Below are the density of states near the Fermi level and formation energy of 15 crystals of three elements. Each value was computed with PBEsol in GPAW 26.7.0.

```json
[
  {"crystal": "Re3SnC (Pm-3m)", "DOS within 0.2 eV of the Fermi level (states/eV per atom)": 1.01, "formation energy (eV/atom)": 0.45},
  {"crystal": "GeSnPb (Imm2)", "DOS within 0.2 eV of the Fermi level (states/eV per atom)": 0.14, "formation energy (eV/atom)": 0.17},
  {"crystal": "FeCo2Ni3 (C2/m)", "DOS within 0.2 eV of the Fermi level (states/eV per atom)": 1.08, "formation energy (eV/atom)": 0.00},
  {"crystal": "AlGaCu (Pmmm)", "DOS within 0.2 eV of the Fermi level (states/eV per atom)": 0.33, "formation energy (eV/atom)": -0.01},
  {"crystal": "TiNbCu2 (P4mm)", "DOS within 0.2 eV of the Fermi level (states/eV per atom)": 0.54, "formation energy (eV/atom)": -0.01},
  {"crystal": "Cu6GeSn (Pmm2)", "DOS within 0.2 eV of the Fermi level (states/eV per atom)": 0.26, "formation energy (eV/atom)": -0.03},
  {"crystal": "InCuAu (P6_3/mmc)", "DOS within 0.2 eV of the Fermi level (states/eV per atom)": 0.19, "formation energy (eV/atom)": -0.05},
  {"crystal": "Al2Cu5Ag (R-3m)", "DOS within 0.2 eV of the Fermi level (states/eV per atom)": 0.27, "formation energy (eV/atom)": -0.13},
  {"crystal": "TaCo4W (F-43m)", "DOS within 0.2 eV of the Fermi level (states/eV per atom)": 1.59, "formation energy (eV/atom)": -0.13},
  {"crystal": "NiPdSn8 (C222)", "DOS within 0.2 eV of the Fermi level (states/eV per atom)": 0.34, "formation energy (eV/atom)": -0.23},
  {"crystal": "HfWC (P3m1)", "DOS within 0.2 eV of the Fermi level (states/eV per atom)": 0.36, "formation energy (eV/atom)": -0.45},
  {"crystal": "Ta4WC5 (C2/m)", "DOS within 0.2 eV of the Fermi level (states/eV per atom)": 0.32, "formation energy (eV/atom)": -0.51},
  {"crystal": "Al4Ni3Ag (P4/mmm)", "DOS within 0.2 eV of the Fermi level (states/eV per atom)": 0.33, "formation energy (eV/atom)": -0.53},
  {"crystal": "Ca3TlN (Pm-3m)", "DOS within 0.2 eV of the Fermi level (states/eV per atom)": 0.66, "formation energy (eV/atom)": -0.71},
  {"crystal": "ZrMoN2 (P6_3/mmc)", "DOS within 0.2 eV of the Fermi level (states/eV per atom)": 0.27, "formation energy (eV/atom)": -1.10}
]
```

Of the crystals listed, Re3SnC has the highest formation energy, 0.45 eV/atom, and ZrMoN2 has the lowest, −1.10 eV/atom. The table shows no clear relation between formation energy and density of states near the Fermi level. Of the crystals in the table, 4 contain tin. Their mean formation energy is 0.09 eV/atom, against −0.33 eV/atom for the remaining crystals.